For 10 crystals that contain carbon, degree of spin polarisation near the Fermi level, net spin moment per atom and density of states near the Fermi level were computed using PBE in FLEUR MaX-R8.1, and the results are collected below. All calculations start from structures relaxed with PBEsol.

| crystal | structure | degree of spin polarisation (%) | net moment per atom (μB) | DOS within 0.2 eV of the Fermi level (states/eV per atom) |
|---|---|---|---|---|
| PrNi2B2C | I4/mmm | 70.12 | 0.342 | 1.562 |
| Zr2VC | P6_3/mmc | 42.38 | 0.282 | 0.982 |
| Cr4CN3 | Pm-3m | 39.54 | 0.812 | 0.876 |
| Cr4C3N | Pm-3m | 42.68 | 0.667 | 0.863 |
| Cr4Sn2CN | P-3m1 | 15.99 | 0.433 | 0.818 |
| Cr3CN2 | Immm | 41.74 | 0.752 | 0.814 |
| Cr4CN3 | Cmmm | 39.79 | 0.820 | 0.742 |
| NbMnC | I-4m2 | 27.48 | 0.679 | 0.650 |
| CrWCN | I-4m2 | 18.61 | 0.482 | 0.626 |
| Ta4CrC5 | R-3m | 11.86 | 0.175 | 0.338 |

Sorting by degree of spin polarisation near the Fermi level puts the crystals roughly, but not strictly, in order of rising density of states near the Fermi level. Compare Cr3CN2 with Cr4CN3 (Pm-3m). The degree of spin polarisation near the Fermi level of Cr3CN2 is 41.74 %, that of Cr4CN3 (Pm-3m) 39.54 %, and yet the density of states near the Fermi level of Cr3CN2 (0.814 states/eV per atom) is lower than that of Cr4CN3 (Pm-3m) (0.876 states/eV per atom).

Compare Cr4CN3 (Cmmm) with Cr4Sn2CN as well. The degree of spin polarisation near the Fermi level of Cr4CN3 (Cmmm) is higher (39.79 % vs 15.99 %), while the density of states near the Fermi level of Cr4CN3 (Cmmm) is lower (0.742 states/eV per atom vs 0.818 states/eV per atom). Averaged over the 7 crystals that contain chromium, the density of states near the Fermi level is 0.725 states/eV per atom, against 1.065 states/eV per atom for the rest.